## Calculated values of elastic constant C44, shear modulus and longitudinal speed of sound, crystals that contain hafnium

Values of elastic constant C44, shear modulus and longitudinal speed of sound were calculated for 15 crystals that contain hafnium using PET-OMat-S in UPET and are tabulated here.

<table>
<tr><th>crystal</th><th>structure</th><th>C44 (GPa)</th><th>shear modulus (GPa)</th><th>longitudinal speed of sound (km/s)</th></tr>
<tr><td>HfGe5Pb4</td><td>I-4</td><td>14.43</td><td>11.2</td><td>2.80</td></tr>
<tr><td>HfPtGe</td><td>half-Heusler</td><td>71.70</td><td>57.3</td><td>4.23</td></tr>
<tr><td>HfCo4Ge6</td><td>I-42m</td><td>60.25</td><td>67.1</td><td>5.13</td></tr>
<tr><td>HfPtRuSi2</td><td>I-4m2</td><td>68.30</td><td>83.7</td><td>5.24</td></tr>
<tr><td>ZrHfAl2Ni2</td><td>P-62m</td><td>94.21</td><td>59.4</td><td>5.25</td></tr>
<tr><td>HfMoC</td><td>P3m1</td><td>66.92</td><td>82.9</td><td>5.25</td></tr>
<tr><td>HfVSiC</td><td>R3m</td><td>38.36</td><td>53.2</td><td>5.33</td></tr>
<tr><td>HfAl2</td><td>cubic Laves</td><td>77.90</td><td>84.3</td><td>5.59</td></tr>
<tr><td>Hf2Nb2N3</td><td>R3m</td><td>81.13</td><td>95.6</td><td>5.69</td></tr>
<tr><td>Hf2CrMoN4</td><td>P4mm</td><td>59.01</td><td>106.9</td><td>5.94</td></tr>
<tr><td>ZrHf3N4</td><td>Pm-3m</td><td>103.10</td><td>133.8</td><td>5.98</td></tr>
<tr><td>ZrHfMoN3</td><td>P-3m1</td><td>176.53</td><td>92.4</td><td>6.17</td></tr>
<tr><td>ZrHf2CN2</td><td>P-3m1</td><td>165.15</td><td>150.0</td><td>6.29</td></tr>
<tr><td>HfFe6Si6</td><td>P6/mmm</td><td>104.30</td><td>87.4</td><td>6.45</td></tr>
<tr><td>HfTiNb2C4</td><td>R3m</td><td>186.48</td><td>168.6</td><td>7.59</td></tr>
</table>

The longitudinal speed of sound mostly increases along with the shear modulus, with some exceptions. The tendency does not hold for HfCo4Ge6 and HfVSiC. Although HfCo4Ge6 has a higher shear modulus (67.1 GPa against 53.2 GPa), its longitudinal speed of sound is lower (5.13 km/s against 5.33 km/s). The largest and smallest values of longitudinal speed of sound are found for HfTiNb2C4 (7.59 km/s) and HfGe5Pb4 (2.80 km/s) respectively.